For 6 selenium interstitials in crystals that contain selenium, the following table gives the density of states near the Fermi level and defect formation energy as calculated with PBEsol in VASP.

| crystal | crystal structure | defect | DOS within 0.4 eV of the Fermi level (states/eV per atom) | defect formation energy (eV) |
|---|---|---|---|---|
| GeSb2Se4 | R-3m | Se interstitial, cell of 29 atoms | 0.43 | 1.57 |
| PdSe2 | Pa-3 | Se interstitial, cell of 25 atoms | 0.49 | 3.14 |
| Ir3Te4Se4 | P-1 | Se interstitial, cell of 34 atoms | 0.45 | 2.62 |
| CuSe2 | Pnnm | Se interstitial, cell of 25 atoms | 0.45 | 1.97 |
| CuRh2Se4 | spinel | Se interstitial, cell of 29 atoms | 0.42 | 2.09 |
| Sc2ZrAs2Se2 | Pmmm | Se interstitial, cell of 29 atoms | 0.30 | −0.10 |

The Se interstitial in PdSe2 has the highest density of states near the Fermi level in the table, 0.49 states/eV per atom, and the Se interstitial in Sc2ZrAs2Se2 has the lowest, 0.30 states/eV per atom. The defect formation energy and the density of states near the Fermi level largely go together: a higher defect formation energy usually comes with a higher density of states near the Fermi level. The Se interstitial in CuRh2Se4 and the Se interstitial in GeSb2Se4 go against this tendency: the Se interstitial in CuRh2Se4 has the higher defect formation energy (2.09 eV against 1.57 eV), yet its density of states near the Fermi level is lower (0.42 states/eV per atom against 0.43 states/eV per atom).

Each defect is neutral, and its energy counts the atoms it adds or removes against the pure elements.